Calculations with TM in VASP were carried out for 6 crystals of three elements. The table lists the resulting effective electron mass and minimum direct gap. The geometries used were taken from prior relaxations with HSE06+D3.

```
crystal            electron mass (mₑ)  minimum direct gap (eV)
Cu2SnCl6 (R-3)                   0.48                    0.951
Cu2GeCl6 (R-3)                   0.46                    0.773
Zn2Al2Se5 (P-3m1)                0.31                    0.782
AlIn2Se3 (P1)                    0.16                    1.285
Al2Cd2Se5 (P-3m1)                0.16                    0.820
InGeTe3 (R-3)                    0.11                    0.891
```

Across these crystals, the minimum direct gap gave no useful indication of the effective electron mass. Of all entries, AlIn2Se3 had the largest minimum direct gap (1.285 eV) and Cu2GeCl6 the smallest (0.773 eV). Cu2GeCl6 and Zn2Al2Se5 had nearly the same minimum direct gap (0.773 eV and 0.782 eV) but clearly different effective electron mass: 0.46 mₑ against 0.31 mₑ.